Calculated effective electron mass and band gap of crystals that contain zirconium

For 6 crystals that contain zirconium, we calculated effective electron mass and band gap with revPBE, using GPAW 26.7.0. The results are given in the following table. Before these calculations, all structures were relaxed with PBEsol. Unlike the other columns, the mean atomic mass is taken from the formula and not from the calculations. Band gaps calculated with revPBE are usually smaller than measured ones. These calculations say nothing about whether all of the crystals can be made, and some of them have so far been described only on paper.

| crystal | mean atomic mass (u) | electron mass (mₑ) | band gap (eV) |
|---|---|---|---|
| ZrSiC2 (P6_3mc) | 36 | 0.7 | 0.49 |
| Ba4ZrTiSn2O12 (I4/mmm) | 56 | 0.3 | 2.28 |
| ZrSnPb2O6 (Pmm2) | 72 | 0.5 | 2.30 |
| ZrSO (P2_13) | 46 | 1.0 | 2.50 |
| ZrGe2O6 (C222) | 37 | 1.0 | 4.22 |
| ZrSiGeO6 (P2) | 32 | 1.0 | 4.68 |

Among these crystals, ZrSiGeO6 has the largest band gap (4.68 eV), while ZrSiC2 has the smallest (0.49 eV). There is a general tendency for the band gap to be larger in crystals whose effective electron mass is larger. An exception is found in ZrSiC2 and Ba4ZrTiSn2O12. The effective electron mass is 0.7 mₑ for ZrSiC2 and 0.3 mₑ for Ba4ZrTiSn2O12, so ZrSiC2 has the larger effective electron mass, while its band gap, 0.49 eV, is smaller than that of Ba4ZrTiSn2O12, 2.28 eV.